Distance to the site's neighbours and change in volume per atom of point defects in crystals that contain indium

The table lists the distance to the site's neighbours and change in volume per atom of 9 point defects in crystals that contain indium, all calculated with PET-OMat-S in UPET 0.3.1.

| crystal | crystal structure | defect | mean distance to neighbours (Å) | change in volume (%) |
|---|---|---|---|---|
| AlIn5P6 | P-4m2 | Ga-doped, cell of 48 atoms | 2.44 | 0.09 |
| InNi6As | P4/mmm | Al-doped, cell of 32 atoms | 2.55 | -1.78 |
| AlGa2In2Sb5 | R3m | Ge-doped, cell of 40 atoms | 2.77 | 0.49 |
| GaInSbAs | P3m1 | Si-doped, cell of 36 atoms | 2.56 | 0.12 |
| Al3GaIn2N6 | P3m1 | 16.7% Se | 2.83 | 25.56 |
| AlIn4As2P3 | R3m | 11.1% C | 2.15 | -3.15 |
| KNa3Al2In2 | P-4m2 | Pb-doped, cell of 32 atoms | 3.31 | 1.49 |
| InP | zinc blende | Sb-doped, cell of 32 atoms | 2.70 | 1.33 |
| GaInO3 | R3c | 12.5% Pb | 2.33 | 1.18 |

No crystal in the table exceeds Al3GaIn2N6 with 16.7% Se in change in volume per atom (25.56 %), and none falls below AlIn4As2P3 with 11.1% C (-3.15 %). The change in volume per atom and the distance to the site's neighbours broadly go together: crystals whose change in volume per atom is larger mostly have a larger distance to the site's neighbours. The tendency fails for GaInO3 with 12.5% Pb relative to Al-doped InNi6As: the change in volume per atom is larger for GaInO3 with 12.5% Pb (1.18 %, as against -1.78 %), whereas the distance to the site's neighbours is smaller (2.33 Å, as against 2.55 Å).